All Young's modulus, density of states near the Fermi level and transverse speed of sound values in the following table come from r2SCAN calculations in VASP. The table covers 6 crystals that contain carbon.

\begin{tabular}{lrrrr}
\hline
crystal & structure & Young's modulus (GPa) & DOS within 0.2 eV of the Fermi level (states/eV per atom) & transverse speed of sound (km/s) \\
\hline
Si7C & Amm2 & 184 & 0.06 & 5.5 \\
Si2C & P3m1 & 231 & 0.16 & 5.6 \\
Zr3VC4 & Pm-3m & 422 & 0.33 & 5.2 \\
Zr2BC & P4/mmm & 307 & 0.35 & 4.5 \\
Nb4CN3 & Pm-3m & 413 & 0.46 & 4.4 \\
Zr3TaC4 & Pm-3m & 462 & 0.18 & 4.8 \\
\hline
\end{tabular}

The density of states near the Fermi level ranges from 0.06 states/eV per atom for Si7C up to 0.46 states/eV per atom for Nb4CN3. As a rule, where the transverse speed of sound is higher, the density of states near the Fermi level is lower. Among the exceptions I count Si2C and Si7C. Here the crystal with the higher transverse speed of sound, Si2C (5.6 km/s against 5.5 km/s), has the higher density of states near the Fermi level (0.16 states/eV per atom against 0.06 states/eV per atom).